Density and volume per atom of crystals of space group P4/mmm that contain phosphorus

For this exercise I calculated the density and volume per atom of 13 crystals of space group P4/mmm that contain phosphorus with PBE, running VASP 6.6.1, and collected the results in the table below. Unlike the other columns, the mean atomic mass needs no calculation beyond the formula. I expect the volumes from PBE to be slightly larger than measured, and the densities therefore slightly too low.

```json
[
  {"crystal": "GaBPN", "density (g/cm³)": 4.623, "volume per atom (Å³)": 11.3, "mean atomic mass (u)": 31.38},
  {"crystal": "NiP2", "density (g/cm³)": 4.828, "volume per atom (Å³)": 13.8, "mean atomic mass (u)": 40.21},
  {"crystal": "Ga3InP4", "density (g/cm³)": 5.031, "volume per atom (Å³)": 18.5, "mean atomic mass (u)": 55.99},
  {"crystal": "SiP5", "density (g/cm³)": 2.715, "volume per atom (Å³)": 18.6, "mean atomic mass (u)": 30.49},
  {"crystal": "ScAlSbP3", "density (g/cm³)": 3.819, "volume per atom (Å³)": 20.8, "mean atomic mass (u)": 47.77},
  {"crystal": "Ge4P", "density (g/cm³)": 5.082, "volume per atom (Å³)": 21.0, "mean atomic mass (u)": 64.30},
  {"crystal": "Sc2GaP3", "density (g/cm³)": 3.306, "volume per atom (Å³)": 21.1, "mean atomic mass (u)": 42.09},
  {"crystal": "Al2GaP2", "density (g/cm³)": 2.825, "volume per atom (Å³)": 21.8, "mean atomic mass (u)": 37.13},
  {"crystal": "CsP4", "density (g/cm³)": 3.749, "volume per atom (Å³)": 22.8, "mean atomic mass (u)": 51.36},
  {"crystal": "TaPTe", "density (g/cm³)": 8.150, "volume per atom (Å³)": 23.1, "mean atomic mass (u)": 113.17},
  {"crystal": "AlInAsP3", "density (g/cm³)": 3.651, "volume per atom (Å³)": 23.5, "mean atomic mass (u)": 51.61},
  {"crystal": "GeSn3P", "density (g/cm³)": 6.025, "volume per atom (Å³)": 25.3, "mean atomic mass (u)": 91.95},
  {"crystal": "CsP2", "density (g/cm³)": 4.159, "volume per atom (Å³)": 25.9, "mean atomic mass (u)": 64.95}
]
```

Of all entries, CsP2 has the largest volume per atom, at 25.9 Å³, and GaBPN the smallest, at 11.3 Å³. As a rule, where the volume per atom is larger, the mean atomic mass is higher too. There are exceptions, such as Al2GaP2 and Ga3InP4: Al2GaP2 has the larger volume per atom (21.8 Å³ against 18.5 Å³), yet its mean atomic mass is lower (37.13 u against 55.99 u).